### Computed elastic constant C11, volume per atom, Debye temperature and minimum optical phonon frequency of crystals that contain silicon

For 10 crystals that contain silicon, we calculated the elastic constant C11, volume per atom, Debye temperature and minimum optical phonon frequency with r2SCAN, using the unnamed code. The results are collected in the table.

```json
[
  {"crystal": "Mg2Si (antifluorite)", "C11 (GPa)": 128.2, "volume per atom (Å³)": 21.215, "elastic Debye temperature (K)": 598, "min. optical phonon at Γ (cm⁻¹)": 265},
  {"crystal": "Mg2SiSnN4 (I-4)", "C11 (GPa)": 237.8, "volume per atom (Å³)": 12.178, "elastic Debye temperature (K)": 638, "min. optical phonon at Γ (cm⁻¹)": 236},
  {"crystal": "TiNbSi (P3m1)", "C11 (GPa)": 178.0, "volume per atom (Å³)": 17.353, "elastic Debye temperature (K)": 328, "min. optical phonon at Γ (cm⁻¹)": 196},
  {"crystal": "SiSnC2 (P3m1)", "C11 (GPa)": 351.7, "volume per atom (Å³)": 13.108, "elastic Debye temperature (K)": 671, "min. optical phonon at Γ (cm⁻¹)": 176},
  {"crystal": "ZnSiN2 (R3m)", "C11 (GPa)": 353.6, "volume per atom (Å³)": 10.453, "elastic Debye temperature (K)": 691, "min. optical phonon at Γ (cm⁻¹)": 173},
  {"crystal": "MnAl2Si (P6_3/mmc)", "C11 (GPa)": 312.6, "volume per atom (Å³)": 13.554, "elastic Debye temperature (K)": 659, "min. optical phonon at Γ (cm⁻¹)": 162},
  {"crystal": "SrCdSi (P-6m2)", "C11 (GPa)": 113.3, "volume per atom (Å³)": 27.074, "elastic Debye temperature (K)": 283, "min. optical phonon at Γ (cm⁻¹)": 99},
  {"crystal": "Ir4SiGe3 (R3)", "C11 (GPa)": 307.0, "volume per atom (Å³)": 14.217, "elastic Debye temperature (K)": 291, "min. optical phonon at Γ (cm⁻¹)": 89},
  {"crystal": "Si4Ge5Sn (I-4m2)", "C11 (GPa)": 160.7, "volume per atom (Å³)": 22.646, "elastic Debye temperature (K)": 418, "min. optical phonon at Γ (cm⁻¹)": 58},
  {"crystal": "CdSiAs2 (I-42d)", "C11 (GPa)": 104.9, "volume per atom (Å³)": 23.946, "elastic Debye temperature (K)": 302, "min. optical phonon at Γ (cm⁻¹)": 51}
]
```

On the whole, the Debye temperature falls as the volume per atom rises: where the volume per atom is larger, the Debye temperature is mostly lower. One exception is Si4Ge5Sn, whose volume per atom of 22.646 Å³ is larger than the 14.217 Å³ of Ir4SiGe3, whilst its Debye temperature, 418 K, is higher than 291 K.